We now look at 16 films that contain aluminium. Their density of states near the Fermi level and work function, as given below, come from LDA calculations carried out in SIESTA 5.4.2. The crystal structures were not relaxed with the same method. That step had already been done with PBE.

```
crystal,crystal structure,film,DOS within 0.2 eV of the Fermi level (states/eV per atom),work function (eV)
AlNi(110),CsCl type,22.5 Å,0.45,4.809
Al2Ni(001),Immm,8.0 Å,0.57,4.029
Sc2AlAs3(001),Immm,5.7 Å,0.55,3.982
AlFe(110),–,"8 Å, Al at the surface",1.09,4.608
ScZnAlPd(110),F-43m,6.8 Å,0.64,3.842
AlNiCu(100),Imm2,4.1 Å,0.87,4.250
Li3Al2(0001),R-3m,4.7 Å,0.56,2.344
Al3NiAg2(110),P4/mmm,8.4 Å,0.37,4.628
AlCo(110),CsCl type,10.1 Å,0.62,4.908
MnAlNi(11-20),P6_3/mmc,6.2 Å,1.00,4.746
Hf2AlNi2(100),P4/mbm,10.5 Å,0.82,3.514
Al2Ga(001),I4/mmm,17.6 Å,0.40,4.152
Al2CoRu(110),Heusler,4.2 Å,1.67,4.840
NbAl2Ni(100),I-4m2,7.6 Å,0.91,3.920
AlRh(110),CsCl type,6.4 Å,0.50,4.845
Al3CuPt(11-20),P3m1,8.5 Å,0.29,4.664
```

In this table, the density of states near the Fermi level and the work function show no clear relation to each other. The density of states near the Fermi level ranges from 0.29 states/eV per atom for Al3CuPt(11-20) up to 1.67 states/eV per atom for Al2CoRu(110). The density of states near the Fermi level of Sc2AlAs3(001) (0.55 states/eV per atom) is close to that of Li3Al2(0001) (0.56 states/eV per atom). Their work function, however, is quite different, 3.982 eV for Sc2AlAs3(001) and 2.344 eV for Li3Al2(0001).